**Density of states near the Fermi level, change in volume per atom and distance to the site's neighbours computed for point defects in crystals that contain indium**

Calculations with PBEsol in SIESTA give the density of states near the Fermi level, change in volume per atom and distance to the site's neighbours of the 10 point defects in crystals that contain indium shown in the table.

```
crystal     crystal structure                                            defect  DOS within 0.4 eV of the Fermi level (states/eV per atom)  change in volume (%)  mean distance to neighbours (Å)
AlInSbP                  P3m1                                          11.1% Mg                                                      0.125                 −1.13                           2.6563
Ga2InBi3                 P3m1                                          12.5% Sn                                                      0.161                  2.32                           2.9582
AlInSbN                   R3m                                            25% Se                                                      0.206                 10.22                           2.4128
InAu3                    Pmmn                                          12.5% Sn                                                      0.288                  0.38                           2.9710
KGa2In2                I4/mmm                                            10% Al                                                      0.309                  0.31                           2.7962
YIn3N4                  Pm-3m                                           6.25% C                                                      0.354                  0.57                           2.3716
In3Pt2Sn                  R3m                                          16.7% Ag                                                      0.360                 −1.82                           2.7601
In2AuSn2                 Aea2                                          16.7% Zn                                                      0.423                 −0.14                           2.8523
Li4La2InTl               R-3m                        Zn-doped, cell of 32 atoms                                                      0.444                 −0.73                           3.0072
V2InC                P6_3/mmc  25% Cl, +1.5% biaxial strain in the (0001) plane                                                      0.819                  5.45                           2.5233
```

The density of states near the Fermi level is highest for V2InC with 25% Cl and lowest for AlInSbP with 11.1% Mg, at 0.819 states/eV per atom and 0.125 states/eV per atom respectively. Plotting the change in volume per atom against the density of states near the Fermi level for these entries gives no recognizable trend.